The table that follows gives calculated values of elastic constant C12 and minimum optical phonon frequency for 8 crystals that contain ruthenium. All calculations were run in UPET with PET-OMat-S.

| crystal | structure | C12 (GPa) | min. optical phonon at Γ (cm⁻¹) |
|---|---|---|---|
| Mn3RuSe8 | R-3 | 70.3 | 131 |
| NiCuIrRu | F-43m | 275.4 | 140 |
| Ir2RuSi6 | I4/mmm | 129.1 | 89 |
| ScFe2RuO6 | R3 | 156.0 | 172 |
| PtRu7 | Im-3m | 353.4 | -237 |
| Co5NiRu2 | P4/mmm | 65.2 | 81 |
| Ti2RhRu | P4/mmm | 142.9 | 125 |
| Al2CuRu | P4/mmm | 115.8 | 141 |

Within this set, ScFe2RuO6 shows the highest minimum optical phonon frequency and PtRu7 the lowest. Ordering the crystals by elastic constant C12 does not bring any clear order into their values of minimum optical phonon frequency.

In the table of phonon frequencies, a negative entry denotes an imaginary frequency. Such a mode indicates that the structure is not stable in the form considered here.